## Phonon-limited resistivity at 300 K and elastic constant C12 across a set of crystals that contain aluminium

In this section we turn to 12 crystals that contain aluminium, whose phonon-limited resistivity at 300 K and elastic constant C12 were calculated with PBEsol using the unnamed plane-wave code and are set out in the table below.

| crystal | resistivity from phonons at 300 K (μΩ cm) | C12 (GPa) |
|---|---|---|
| AlRh7 (Fm-3m) | 8 | 204.30 |
| NbAl2Ir (P4/mmm) | 20 | 161.76 |
| Al3NiPtRh (P4mm) | 13 | 154.79 |
| AlCuRh (half-Heusler) | 21 | 147.28 |
| V2Al (I4/mmm) | 28 | 135.87 |
| TiAl2W5 (P-4m2) | 66 | 117.12 |
| Ti2AlW (P4/mmm) | 23 | 115.87 |
| TiNb2AlC2 (P6_3/mmc) | 21 | 108.42 |
| Ti4AlSiN2 (P-6m2) | 21 | 93.99 |
| Zr2AlSb3 (P-4m2) | 28 | 68.84 |
| Al5Mo (R32) | 19 | 56.77 |
| YAl3 (Cu3Au type) | 8 | 39.13 |

With respect to elastic constant C12, TiAl2W5 and Ti2AlW are almost alike, at 117.12 GPa and 115.87 GPa, yet the phonon-limited resistivity at 300 K is 66 μΩ cm for the one and 23 μΩ cm for the other. As far as this set of crystals is concerned, the elastic constant C12 gives no clear indication of the phonon-limited resistivity at 300 K. The 4 crystals that contain titanium have a mean phonon-limited resistivity at 300 K of 33 μΩ cm, whereas the others average 18 μΩ cm.